**Results for single layers: energy above the bulk and mean nearest-neighbour distance**

This memo covers 12 single layers. For each one the table gives energy above the bulk and mean nearest-neighbour distance, as calculated with optB86b-vdW in VASP.

```
crystal    energy above the bulk (J/m²)  mean nearest-neighbour distance (Å)
SnS2                               0.33                                2.588
InBiTeSe2                          0.36                                2.888
HfS2                               0.37                                2.542
GeBi2Te4                           0.37                                3.039
BP                                 0.38                                1.854
C                                  0.39                                1.424
WSe2                               0.41                                2.544
WTe2                               0.41                                2.733
BN                                 0.42                                1.450
TaSe2                              0.43                                2.606
GeSb2Se4                           0.44                                2.785
WTeS                               0.50                                2.530
```

The highest energy above the bulk in the table belongs to WTeS, at 0.50 J/m², and the lowest to SnS2, at 0.33 J/m². Knowing the energy above the bulk of a crystal here tells you little about its mean nearest-neighbour distance. Crystals that contain tungsten (3 of them) average 0.44 J/m² in energy above the bulk, compared with 0.39 J/m² for the remainder.